The following table contains the Fermi velocity and density of states at the Fermi level of 10 crystals that contain vanadium. All values are calculated, using PBE in FLEUR. The geometries were not relaxed in these calculations but taken from an earlier relaxation with PBEsol.

| crystal | mean Fermi velocity (×10⁵ m/s) | DOS at the Fermi level (states/eV per atom) |
|---|---|---|
| VNiAg (Imm2) | 3.089 | 0.743 |
| ZrVC2 (P4/mmm) | 4.020 | 0.481 |
| NaVSe2 (R-3m) | 0.994 | 1.559 |
| VFe2 (CdI2 type) | 2.726 | 1.339 |
| LiVSe2 (R-3m) | 0.882 | 1.457 |
| VCr2 (CdI2 type) | 3.635 | 1.068 |
| VWC2 (P-6m2) | 4.730 | 0.530 |
| VMn2 (CdI2 type) | 3.266 | 1.187 |
| VNiAu (Imm2) | 3.196 | 0.737 |
| VCo2 (CdI2 type) | 2.666 | 1.356 |

Crystals with a higher density of states at the Fermi level tend to have a lower Fermi velocity. VCr2 and VNiAu run against this tendency. VCr2 has the higher density of states at the Fermi level of the two (1.068 states/eV per atom against 0.737 states/eV per atom), yet its Fermi velocity is higher (3.635 ×10⁵ m/s against 3.196 ×10⁵ m/s). Another exception concerns VMn2 and VNiAg. Of the two, VMn2 has the higher density of states at the Fermi level, 1.187 states/eV per atom as opposed to 0.743 states/eV per atom. Its Fermi velocity, however, is higher than that of VNiAg, at 3.266 ×10⁵ m/s against 3.089 ×10⁵ m/s.